### Data memo: elastic constant C12 and phonon-limited resistivity at 300 K of crystals that contain copper

For each of 18 crystals that contain copper, the elastic constant C12 and phonon-limited resistivity at 300 K were calculated with PBEsol using the unnamed code and are given in the table below.

```
crystal     structure  C12 (GPa)  resistivity from phonons at 300 K (μΩ cm)
NiCu2Ag        I4/mmm      142.3                                       2.58
Cu2AgPt         I-4m2      179.1                                       3.38
NiCu2Pt        P4/mmm      188.8                                       6.58
In3NiCu          P3m1       81.7                                       6.94
Cu2Ir       CdI2 type      176.0                                       8.91
InCuPd2          P3m1      116.5                                      10.67
ScCu2          I4/mmm      106.7                                      11.99
Al3NiCuPt        P4mm      150.1                                      12.75
CuRh3           P-6m2      174.6                                      13.05
Li3Cu      Cu3Au type       24.1                                      13.87
AlCuWMo         F-43m      201.1                                      16.87
Ti2GaCu        P4/mmm      104.1                                      26.04
NbAlCuRh         P4mm      133.2                                      27.35
Nb2CuRu        I4/mmm      224.0                                      31.04
Hf2AlCu        P4/mmm       90.7                                      31.65
CuPtMo6          Pm-3      156.5                                      36.42
NbCu6Mo        P4/mmm       81.3                                      36.60
Nb4Cu3         P6/mmm      167.6                                      41.94
```

For these crystals, the elastic constant C12 is not a useful indicator of the phonon-limited resistivity at 300 K.